We calculate the density, effective electron mass and effective hole mass of 11 crystals of space group P3m1 with PBEsol, using VASP, and collect the results in the table below.

| crystal | density (g/cm³) | electron mass (mₑ) | hole mass (mₑ) |
|---|---|---|---|
| GePb2Te3 | 7.80 | 0.13 | 0.16 |
| La2YScO6 | 6.03 | 1.27 | 2.84 |
| Mg2Zn3PbTe6 | 5.24 | 0.78 | 0.50 |
| Mg3Cd3Te5Se | 4.77 | 0.12 | 0.29 |
| Ga3In3AsP5 | 4.68 | 0.06 | 0.14 |
| YSc3Al2O9 | 4.40 | 1.24 | 2.14 |
| GaAl3As4 | 4.09 | 0.10 | 0.21 |
| Al3InAs2P2 | 3.70 | 0.33 | 0.25 |
| MgZn3S4 | 3.61 | 0.18 | 0.47 |
| Na2LiBr2Cl | 3.04 | 0.35 | 1.00 |
| Al8AsP7 | 2.54 | 0.32 | 0.41 |

Of all entries, GePb2Te3 shows the highest density (7.80 g/cm³) and Al8AsP7 the lowest (2.54 g/cm³). In this table the effective hole mass does not follow the density in any clear way. The mean density is 5.94 g/cm³ for the 3 crystals that contain tellurium and 4.01 g/cm³ for the rest.